## Calculated volume per atom and density of crystals of two elements

Here we summarize SevenNet-l3i5 calculations in SevenNet of the volume per atom and density for 12 crystals of two elements. The column with the mean atomic mass needs no calculation, since it follows from the formula.

<table>
<tr><th>crystal</th><th>mean atomic mass (u)</th><th>volume per atom (Å³)</th><th>density (g/cm³)</th></tr>
<tr><td>LaIn2 (Imma)</td><td>123</td><td>28.50</td><td>7.16</td></tr>
<tr><td>CdS (wurtzite)</td><td>72</td><td>26.23</td><td>4.57</td></tr>
<tr><td>AlIn (R-3m)</td><td>71</td><td>21.84</td><td>5.39</td></tr>
<tr><td>ScAs (rock salt)</td><td>60</td><td>20.66</td><td>4.82</td></tr>
<tr><td>Nb2O5 (I4/mmm)</td><td>38</td><td>19.67</td><td>3.21</td></tr>
<tr><td>GaAg2 (P-62m)</td><td>95</td><td>17.46</td><td>9.05</td></tr>
<tr><td>Al3Ag (C2/m)</td><td>47</td><td>16.86</td><td>4.65</td></tr>
<tr><td>CoSn (R-3m)</td><td>89</td><td>16.70</td><td>8.83</td></tr>
<tr><td>PtRu2 (C2/m)</td><td>132</td><td>14.46</td><td>15.21</td></tr>
<tr><td>Cu12W (Im-3)</td><td>73</td><td>12.59</td><td>9.60</td></tr>
<tr><td>CoGe (P2_13)</td><td>66</td><td>12.51</td><td>8.73</td></tr>
<tr><td>NiCu5 (C2/m)</td><td>63</td><td>11.61</td><td>8.97</td></tr>
</table>

Of all the crystals listed, PtRu2 has the highest density (15.21 g/cm³) and Nb2O5 the lowest (3.21 g/cm³). On the whole, a higher mean atomic mass goes with a higher density, but not in every case. Compare LaIn2 and Cu12W. The mean atomic mass is higher for LaIn2 (123 u against 73 u), but the density of LaIn2 is lower (7.16 g/cm³ against 9.60 g/cm³), contrary to the trend. For LaIn2 the atoms are heavier than for Cu12W, but the volume per atom is larger as well, 28.50 Å³ against 12.59 Å³. This extra room is what makes LaIn2 the less dense crystal. For CdS and Cu12W, the mean atomic mass hardly differs (72 u against 73 u), whereas the density does (4.57 g/cm³ against 9.60 g/cm³).